This exercise uses 10 sheets that contain selenium. Their layer spacing, mean nearest-neighbour distance and energy above the bulk come from calculations with PET-OMat-S+D3(BJ) in UPET.

\begin{tabular}{lrrrr}
\hline
crystal & form & layer spacing (Å) & mean nearest-neighbour distance (Å) & energy above the bulk (J/m²) \\
\hline
Sn2TeSe2S & 2 layers & 6.392 & 2.715 & 0.383 \\
GeSeS & 4 layers & 5.974 & 2.479 & 0.340 \\
Zr2Hf3SeS9 & 2 layers & 5.787 & 2.550 & 0.423 \\
Bi2Sb2Te5Se & 3 layers & 10.024 & 3.029 & 0.403 \\
Sn3Se2S4 & 2 layers & 5.961 & 2.613 & 0.348 \\
AuAsP2Se7 & 2 layers & 5.834 & 2.250 & 0.382 \\
PtSnSe2S2 & 3 layers & 5.327 & 2.478 & 0.508 \\
Bi2Sb4Te6Se3 & 2 layers & 9.940 & 2.986 & 0.387 \\
Hf2Sn2Se5S3 & 2 layers & 6.013 & 2.619 & 0.387 \\
In6Se5S & 2 layers & 8.281 & 2.624 & 0.317 \\
\hline
\end{tabular}

The mean nearest-neighbour distance ranges from 2.250 Å for AuAsP2Se7 to 3.029 Å for Bi2Sb2Te5Se. As a rule, the layer spacing is larger in the crystals whose mean nearest-neighbour distance is larger. The rule is not strict. The trend fails for Sn2TeSe2S and In6Se5S. Their mean nearest-neighbour distance values are 2.715 Å and 2.624 Å. Their layer spacing values are 6.392 Å and 8.281 Å. The layer spacing of Sn2TeSe2S is smaller, although its mean nearest-neighbour distance is larger. The mean nearest-neighbour distance of Hf2Sn2Se5S3 is 2.619 Å, close to the 2.624 Å of In6Se5S. The layer spacing, however, is 6.013 Å for Hf2Sn2Se5S3 and 8.281 Å for In6Se5S.